The table below lists defect formation energy and density of states near the Fermi level for 8 point defects in crystals that contain silicon, all calculated with PBEsol in SIESTA 5.4.2.

| crystal | crystal structure | defect | defect formation energy (eV) | DOS within 0.4 eV of the Fermi level (states/eV per atom) |
|---|---|---|---|---|
| SrAl2Si2 | P-3m1 | Sr interstitial, cell of 31 atoms | 1.58 | 0.201 |
| Si3GeC2 | P3m1 | Si interstitial, cell of 25 atoms | 0.68 | 0.196 |
| HfTiSi4 | Amm2 | Ti-on-Si antisite (site 1 of 4), cell of 30 atoms | -0.07 | 0.290 |
| Co3NiSi8 | Cmmm | Co vacancy (site 2 of 2), cell of 23 atoms | 2.80 | 0.263 |
| Si7C | P-4m2 | C vacancy, cell of 31 atoms | 0.46 | 0.114 |
| WSiC2 | P3m1 | C vacancy (next to 1 Si and 3 W), cell of 35 atoms | 0.29 | 0.287 |
| Si3Ge2C | P3m1 | Si vacancy (next to 4 Ge), cell of 23 atoms | 0.93 | 0.232 |
| HfSi | Pnma | Si vacancy, cell of 31 atoms | 2.94 | 0.404 |

We could not find any clear link between density of states near the Fermi level and defect formation energy in these results. Crystals that contain carbon (4 of them) average 0.207 states/eV per atom in density of states near the Fermi level, compared with 0.289 states/eV per atom for the remainder.